Using VASP with LDA, I obtained volume per atom, effective hole mass and effective electron mass for 12 crystals of space group I-42m. These are listed in the table.

| crystal | volume per atom (Å³) | hole mass (mₑ) | electron mass (mₑ) |
|---|---|---|---|
| NaNbAg2S4 | 22.794 | 0.723 | 0.447 |
| Al2Ga2PN3 | 12.625 | 0.666 | 0.171 |
| Mg2GaAgTe4 | 30.682 | 0.285 | 0.119 |
| Zn2SiO4 | 11.931 | 1.681 | 0.359 |
| MgCd2HgSe4 | 27.020 | 0.168 | 0.062 |
| NaAg2AsS4 | 22.079 | 0.642 | 0.181 |
| SrLi2GeS4 | 19.699 | 0.722 | 0.402 |
| AlGa6InAs8 | 22.753 | 0.086 | 0.033 |
| ZnCu2SiS4 | 17.130 | 0.472 | 0.210 |
| Mn2SiO4 | 12.973 | 1.982 | 0.404 |
| Al2Ga2P3N | 17.075 | 0.556 | 0.205 |
| YScAl2O6 | 9.410 | 1.048 | 1.006 |

Sorting by effective hole mass shows a tendency: the crystals with a larger effective hole mass mostly have a smaller volume per atom. An exception is NaNbAg2S4: its effective hole mass (0.723 mₑ) is larger than that of ZnCu2SiS4 (0.472 mₑ), yet its volume per atom (22.794 Å³) is larger than that of ZnCu2SiS4 (17.130 Å³).

The 3 crystals that contain oxygen have a mean volume per atom of 11.438 Å³. The others have a mean of 21.317 Å³. Of all the crystals, Mg2GaAgTe4 has the largest volume per atom, at 30.682 Å³, and YScAl2O6 has the smallest, at 9.410 Å³.